Listed are 12 crystals of four elements with their density and mean nearest-neighbour distance, as calculated by PET-OMat-S in UPET. The mean atomic mass follows directly from the formula of each crystal and is not a calculated result.

```
crystal     structure  density (g/cm³)  mean atomic mass (u)  mean nearest-neighbour distance (Å)
Mg3Hg3As2P        P-6             7.25                    95                                 2.80
TiAl3CuPt        Amm2             7.27                    65                                 2.70
AlGaCu2O4        Imm2             5.53                    36                                 1.90
Mg2ZnCoF8         P-1             3.82                    27                                 2.02
FeRuSb2O6          R3             6.20                    50                                 2.05
AlInAg2Se4        I-4             5.16                    84                                 2.52
Y3Sc2BN6         P2/m             4.91                    38                                 2.15
CaCdC2O6          R-3             3.66                    27                                 1.51
Fe2NiPdPt2         Cm            14.14                   111                                 2.61
Al4PtRh2Ru       P4mm             9.19                    76                                 2.58
TaNbPC          P-6m2             7.94                    79                                 2.33
MnFe2Ni8Pt       Pmm2             9.94                    69                                 2.50
```

On the whole, the mean nearest-neighbour distance is larger where the mean atomic mass is higher, although the tendency is not strict. One departure from this is found for AlInAg2Se4 compared with TiAl3CuPt. The mean atomic mass is higher for AlInAg2Se4 (84 u against 65 u), but the mean nearest-neighbour distance is smaller (2.52 Å against 2.70 Å). For Mg3Hg3As2P, a mean nearest-neighbour distance of 2.80 Å is obtained, the largest in the table. The smallest, 1.51 Å, is obtained for CaCdC2O6.